**Calculated maximum gap near the Fermi level and distance to the site's neighbours for point defects in crystals that contain gallium**

We used GPAW 26.7.0 with MS2 to calculate the maximum gap near the Fermi level and distance to the site's neighbours of 9 point defects in crystals that contain gallium. The table shows what came out.

\begin{tabular}{lrrrr}
\hline
crystal & crystal structure & defect & max. gap near the Fermi level (eV) & mean distance to neighbours (Å) \\
\hline
GaN & wurtzite & C-doped, cell of 36 atoms & 1.6 & 1.9856 \\
GaAlN2 & P-4m2 & 25\% O & 1.6 & 1.9486 \\
Al3Ga3InP7 & Cm & 16.7\% Ge & 1.5 & 2.3815 \\
Ga3AsP2 & P3m1 & Si-doped, cell of 24 atoms & 1.4 & 2.4005 \\
GaIn2P3 & I-4m2 & S-doped, cell of 30 atoms & 1.1 & 2.6146 \\
Al2GaN3 & P3m1 & As-doped, cell of 24 atoms & 0.8 & 2.2340 \\
Al3GaP2N2 & Pm & Sb-doped, cell of 32 atoms & 0.5 & 2.5225 \\
Ga3InAs4 & P-43m & 25\% Si & 0.4 & 2.4675 \\
Ga3Sb2As & Imm2 & Si-doped, cell of 30 atoms & 0.3 & 2.5246 \\
\hline
\end{tabular}

The distance to the site's neighbours ranges from 1.9486 Å for GaAlN2 with 25% O up to 2.6146 Å for S-doped GaIn2P3. In general, the maximum gap near the Fermi level goes down as the distance to the site's neighbours goes up, although not in every case. One case that goes against this is S-doped GaIn2P3 compared with Ga3InAs4 with 25% Si. With a distance to the site's neighbours of 2.6146 Å against 2.4675 Å, S-doped GaIn2P3 has the larger distance to the site's neighbours, but its maximum gap near the Fermi level of 1.1 eV is larger than the 0.4 eV of Ga3InAs4 with 25% Si.